# Crystals that contain calcium and their computed longitudinal speed of sound and band gap

For 7 crystals that contain calcium I ran optB88-vdW calculations in CP2K. The table shows the resulting longitudinal speed of sound and band gap.

```
crystal,structure,longitudinal speed of sound (km/s),band gap (eV)
CaSnO3,cubic perovskite,7.1,1.20
CaS,rock salt,6.8,2.42
Ca6BiSbN2,Fm-3m,5.4,0.38
SrCa2As2,P-3m1,4.5,1.52
SrCa3,Cu3Au type,3.6,0.00
Ca3Tl2Cd,P-3m1,3.1,0.00
CaCdAu2,Heusler,3.0,0.00
```

I see a tendency for a larger band gap to come with a higher longitudinal speed of sound, with a few entries that don't follow it. It doesn't hold for every pair. For CaS I get a band gap of 2.42 eV and a longitudinal speed of sound of 6.8 km/s, for CaSnO3 a band gap of 1.20 eV and a longitudinal speed of sound of 7.1 km/s, so CaS has the larger band gap but its longitudinal speed of sound is lower.